### Crystals that contain zinc: volumes per atom

For 12 crystals that contain zinc, the volumes per atom given here were calculated with optB86b-vdW, using VASP. While the other quantities are calculated, the mean atomic mass is fixed by the chemical formula.

| crystal | structure | mean atomic mass (u) | volume per atom (Å³) |
|---|---|---|---|
| Zn3HgTeSe2S | Pm | 89.3 | 25.2 |
| MgZn2 | P6_3/mmc | 51.7 | 16.3 |
| ScZn2CuSe4 | I-42m | 69.4 | 23.7 |
| ZnCd2Te3 | Imm2 | 112.2 | 32.9 |
| Zn2CdS3 | Imm2 | 56.6 | 21.5 |
| ZnSnTe2 | R3m | 109.8 | 32.9 |
| MgZn3TeSe2S | Pm | 67.3 | 24.5 |
| LiZnAuSn | F-43m | 97.0 | 17.7 |
| YZn | CsCl type | 77.1 | 22.2 |
| ZnAl | Cmmm | 46.2 | 16.4 |
| LaZnSi | P6_3/mmc | 77.5 | 22.2 |
| ZnGeN2 | P-6m2 | 41.5 | 13.2 |

- The 4 crystals that contain tellurium have a mean volume per atom of 28.9 Å³, against 19.1 Å³ for the remaining entries.
- Taken as a whole, the data suggest that a larger volume per atom is usually accompanied by a higher mean atomic mass.
- MgZn3TeSe2S and LiZnAuSn illustrate that the relation is not strict: MgZn3TeSe2S has the larger volume per atom of the two (24.5 Å³ against 17.7 Å³), yet the lower mean atomic mass (67.3 u against 97.0 u).